**Calculated formation energy, volume per atom and density for crystals of space group I-4 that contain oxygen**

This entry holds the formation energy, volume per atom and density of 12 crystals of space group I-4 that contain oxygen, as calculated with r2SCAN in VASP.

```json
[
  {"crystal": "Ba2WTeO8", "formation energy (eV/atom)": -2.4148, "volume per atom (Å³)": 16.9, "density (g/cm³)": 5.840},
  {"crystal": "CaZrTiPbO6", "formation energy (eV/atom)": -3.0789, "volume per atom (Å³)": 12.7, "density (g/cm³)": 6.318},
  {"crystal": "ScHf2TaO8", "formation energy (eV/atom)": -3.6526, "volume per atom (Å³)": 10.9, "density (g/cm³)": 9.027},
  {"crystal": "BaCaWPbO6", "formation energy (eV/atom)": -2.6374, "volume per atom (Å³)": 14.5, "density (g/cm³)": 7.586},
  {"crystal": "Sr2WTeO8", "formation energy (eV/atom)": -2.4314, "volume per atom (Å³)": 14.8, "density (g/cm³)": 5.748},
  {"crystal": "SiGeO4", "formation energy (eV/atom)": -2.3980, "volume per atom (Å³)": 15.3, "density (g/cm³)": 2.977},
  {"crystal": "NaLaW2O8", "formation energy (eV/atom)": -2.7576, "volume per atom (Å³)": 13.8, "density (g/cm³)": 6.570},
  {"crystal": "ZnAlGaO4", "formation energy (eV/atom)": -2.3414, "volume per atom (Å³)": 12.4, "density (g/cm³)": 4.311},
  {"crystal": "BSbO4", "formation energy (eV/atom)": -1.7751, "volume per atom (Å³)": 13.1, "density (g/cm³)": 4.139},
  {"crystal": "ZrHfGe2O8", "formation energy (eV/atom)": -2.8751, "volume per atom (Å³)": 10.4, "density (g/cm³)": 7.239},
  {"crystal": "LaScNb2O8", "formation energy (eV/atom)": -3.3837, "volume per atom (Å³)": 12.5, "density (g/cm³)": 5.506},
  {"crystal": "LaTiSnO6", "formation energy (eV/atom)": -2.6207, "volume per atom (Å³)": 13.6, "density (g/cm³)": 5.463}
]
```

In most pairs of crystals, the one with the higher density has the lower formation energy. Compare BaCaWPbO6 and LaScNb2O8: density 7.586 g/cm³ and 5.506 g/cm³, formation energy −2.6374 eV/atom and −3.3837 eV/atom. Here the crystal with the higher density has the higher formation energy, against the trend. Although LaScNb2O8 and LaTiSnO6 share nearly the same density (5.506 g/cm³, 5.463 g/cm³), they differ clearly in formation energy (−3.3837 eV/atom, −2.6207 eV/atom). The highest density in the table belongs to ScHf2TaO8 (9.027 g/cm³), the lowest to SiGeO4 (2.977 g/cm³).